Calculated maximum shift of a host atom and gap between filled and empty levels for point defects in crystals that contain nitrogen

Using tblite with GFN1-xTB, the maximum shift of a host atom and gap between filled and empty levels were calculated for 8 point defects in crystals that contain nitrogen. The table below shows what came out.

| crystal | crystal structure | defect | max. shift of a host atom (Å) | gap between filled and empty levels (eV) |
|---|---|---|---|---|
| Si9Ge3N16 | P1 | Ge-on-Si antisite (site 9 of 9), cell of 28 atoms | 0.1 | 3.939 |
| BN | P-6m2 | O interstitial, cell of 37 atoms | 0.2 | 3.739 |
| B2PN | P3m1 | N-on-P antisite, cell of 36 atoms | 0.2 | 1.339 |
| B6PN5 | R3 | P-on-B antisite (site 1 of 4), cell of 48 atoms | 0.4 | 3.577 |
| Si5GeN8 | I-4 | H interstitial, cell of 29 atoms | 0.5 | 0.000 |
| Si2GeN4 | I-42d | Si interstitial, cell of 29 atoms | 0.6 | 0.355 |
| Si5SnN8 | Pm | Si vacancy (site 2 of 5), cell of 27 atoms | 1.3 | 0.594 |
| ZrSi2N4 | Pm | Si interstitial, cell of 29 atoms | 1.6 | 0.099 |

- As a rule, crystals with a larger maximum shift of a host atom have a smaller gap between filled and empty levels, though the rule does not hold in every case.
- One exception is given by the Si vacancy in Si5SnN8 and the H interstitial in Si5GeN8, with values of maximum shift of a host atom of 1.3 Å and 0.5 Å and values of gap between filled and empty levels of 0.594 eV and 0.000 eV. Here the crystal with the larger maximum shift of a host atom, the Si vacancy in Si5SnN8, has the larger gap between filled and empty levels.
- The crystal with the largest maximum shift of a host atom is the Si interstitial in ZrSi2N4 (1.6 Å), and the one with the smallest maximum shift of a host atom is the Ge-on-Si antisite in Si9Ge3N16 (0.1 Å).